Below are 7 crystals of space group Pmm2 that contain selenium. The density, formation energy and lattice parameter a in the table come from PBE+D3(BJ) calculations run in GPAW. The mean atomic mass column needs no calculation, since it is fixed by the formula.

| crystal | mean atomic mass (u) | density (g/cm³) | formation energy (eV/atom) | a (Å) |
|---|---|---|---|---|
| NbWSe2S2 | 83 | 7.20 | -0.88 | 3.28 |
| TaW3Te4Se4 | 130 | 9.61 | -0.38 | 3.43 |
| TaNbW2Se8 | 106 | 8.60 | -0.69 | 3.35 |
| NbMo3Se8 | 84 | 7.04 | -0.72 | 3.31 |
| NbWMo2Se8 | 92 | 7.62 | -0.69 | 3.31 |
| Hf3WSe8 | 113 | 8.17 | -0.95 | 3.53 |
| Hf2WMoSe8 | 106 | 8.11 | -0.79 | 3.42 |

NbWSe2S2 sits at the low end with a lattice parameter a of 3.28 Å, and Hf3WSe8 at the high end with 3.53 Å. There is a tendency for the mean atomic mass to be higher where the lattice parameter a is larger.

Hf3WSe8 and TaW3Te4Se4 go against this: the lattice parameter a of Hf3WSe8 is larger (3.53 Å against 3.43 Å), yet its mean atomic mass is lower (113 u against 130 u). Split the table into the 4 crystals that contain niobium and the others: the mean lattice parameter a is 3.31 Å for the first group and 3.46 Å for the second.